## Worked example: band gap, ionisation energy and electron affinity of films that contain selenium

Here we look at 6 films that contain selenium. Their band gap, ionisation energy and electron affinity, given in the table, come from calculations with PBEsol+D3(BJ) carried out in VASP. Before these calculations, the structures were relaxed with PBEsol, a different method.

| crystal | crystal structure | film | band gap (eV) | ionisation energy (eV) | electron affinity (eV) |
|---|---|---|---|---|---|
| K4TeSe(11-20) | R-3m | 5.6 Å | 1.9 | 3.61 | 1.7 |
| Na2Li2TeSe(11-20) | R3m | 11.8 Å | 2.2 | 4.60 | 2.4 |
| MgZnSe2(11-20) | R3m | 12.2 Å | 2.1 | 5.93 | 3.9 |
| BaSeS3(001) | P2_1/m | 13.6 Å | 1.0 | 4.92 | 3.9 |
| Sb4Te3Se3(010) | C2/m | 8.3 Å | 0.8 | 4.92 | 4.1 |
| CdSe(10-10) | wurtzite | 14.9 Å | 1.0 | 5.68 | 4.7 |

The electron affinity is largest for CdSe(10-10), at 4.7 eV, and smallest for K4TeSe(11-20), at 1.7 eV. There is a general tendency for the electron affinity to be larger in crystals whose ionisation energy is higher, even if not every pair follows it. One exception is MgZnSe2(11-20) compared with Sb4Te3Se3(010). Its ionisation energy of 5.93 eV exceeds the 4.92 eV of Sb4Te3Se3(010), while its electron affinity of 3.9 eV is smaller than the 4.1 eV of Sb4Te3Se3(010). If we split the table, the 3 crystals that contain tellurium come to a mean electron affinity of 2.7 eV, and the remaining ones to 4.2 eV.